**Surface energy, ionisation energy, electron affinity and minimum direct gap of films with (110) faces**

The table lists the surface energy, ionisation energy, electron affinity and minimum direct gap of 13 films with (110) faces, calculated with PBE in Quantum ESPRESSO 7.5.

```
crystal         crystal structure    film  surface energy (J/m²)  ionisation energy (eV)  electron affinity (eV)  minimum direct gap (eV)
GeO2(110)                  rutile  12.7 Å                   0.77                   7.882                    6.55                      1.3
NaCl(110)               rock salt  12.1 Å                   0.32                   6.294                    1.99                      4.3
CdS(110)              zinc blende  12.6 Å                   0.35                   6.016                    4.54                      1.5
Li3PSe2S2(110)               Fmm2  11.6 Å                   0.30                   5.928                    3.72                      2.2
HfSiO4(110)                 F-43m   8.8 Å                   1.53                   5.882                    5.19                      0.7
MgZnTe2(110)               Pmc2_1  11.6 Å                   0.24                   5.502                    3.53                      2.0
Pb2ClOF(110)                 Cmme   5.3 Å                   0.30                   5.460                    2.46                      3.0
InAs(110)             zinc blende  13.1 Å                   0.45                   4.844                    4.36                      0.5
Li2O(110)            antifluorite   4.9 Å                   0.95                   4.720                    1.75                      3.1
PbSe(110)               rock salt   8.7 Å                   0.27                   4.711                    3.57                      1.2
InSb(110)             zinc blende   7.0 Å                   0.38                   4.603                    4.26                      0.8
LiZnP(110)           half-Heusler  18.3 Å                   0.59                   4.117                    2.92                      1.4
CsH(110)                CsCl type   5.4 Å                   0.14                   2.864                    0.73                      2.6
```

Of all entries, GeO2(110) has the largest electron affinity, at 6.55 eV, and CsH(110) the smallest electron affinity, at 0.73 eV. Crystals with a larger minimum direct gap mostly have a smaller electron affinity. The tendency does not hold for GeO2(110) and InAs(110). Although GeO2(110) has a larger minimum direct gap (1.3 eV against 0.5 eV), its electron affinity is larger than that of InAs(110) (6.55 eV against 4.36 eV).